Using GPAW at the r2SCAN+D3(BJ) level, I obtained the energy above the bulk and effective hole mass for 10 sheets that contain sulfur, as tabulated below.

```
crystal,form,energy above the bulk (J/m²),hole mass (mₑ)
ZrHf2Se4S2,single layer,0.33,0.2
ZrHfTiS6,2 layers,0.37,0.2
Hf3SeS5,3 layers,0.33,0.3
In4TeSeS2,2 layers,0.24,0.3
Sn3Se5S,2 layers,0.30,0.4
Sn2Se3S,3 layers,0.30,0.4
Sn3Se2S4,single layer,0.28,0.5
WS2,2 layers,0.47,0.9
W3MoTeS7,2 layers,0.46,1.3
SnS2,5 layers,0.29,2.7
```

At the upper end of the energy above the bulk values lies WS2 with 0.47 J/m². At the lower end lies In4TeSeS2 with 0.24 J/m². No consistent trend links the effective hole mass to the energy above the bulk among these crystals. The mean energy above the bulk is 0.30 J/m² for the 6 crystals that contain selenium and 0.40 J/m² for those that do not.